I calculated the density and volume per atom of 11 crystals that contain antimony with MACE-MPA-0, using MACE, and the values are collected below. I list the mean atomic mass for reference. It comes from the formula, not from the calculations.

```
crystal      structure  mean atomic mass (u)  density (g/cm³)  volume per atom (Å³)
Li2SbOF5          P3_1                    27              3.8                  11.9
AlInSb2N4         P3m1                    55              5.5                  16.5
Si2Sb2O         I4/mmm                    63              3.8                  27.3
AlNi2AuSb2         R3m                    97              8.8                  18.3
LiLa2NiSb4       P-4m2                   104              6.8                  25.4
ScGeSbTe4         Cmme                   107              5.8                  30.6
Bi4SbIO4          C2/m                   115              9.0                  21.2
Ca2Pb2BiSbS       I4mm                   122              6.1                  33.1
Pb2Sb2Te3S2         Cm                   123              6.0                  33.8
GeBiSbTe4          R3m                   131              6.9                  31.3
HgSbTe2          P-6m2                   144              6.3                  38.3
```

As a tendency, I see a larger volume per atom in the crystals whose mean atomic mass is higher. One exception is Bi4SbIO4: its mean atomic mass is higher than that of Si2Sb2O (115 u against 63 u), yet its volume per atom is smaller (21.2 Å³ against 27.3 Å³). The mean volume per atom is 33.5 Å³ for the 4 crystals that contain tellurium and 22.0 Å³ for the remaining ones.

Some of these crystals exist only on paper, and calculations like these do not tell whether all of them can be made.